The following table gives densities of states near the Fermi level for 9 crystals of the CsCl type. The values were obtained with PBEsol+SOC, as implemented in FLEUR. The geometries were taken from an earlier relaxation with r2SCAN. The mean atomic mass is derived from the composition and does not depend on the calculations.

```
crystal  DOS within 0.2 eV of the Fermi level (states/eV per atom)  mean atomic mass (u)
AuSn                                                           0.4                   158
HgO                                                            0.5                   108
YIn                                                            0.5                   102
YCd                                                            1.1                   101
YAg                                                            0.7                    98
CuAg                                                           0.3                    86
CuPd                                                           1.0                    85
CdO                                                            0.3                    64
YMg                                                            1.3                    57
```

A plot of the mean atomic mass against the density of states near the Fermi level would show no clear trend for this set.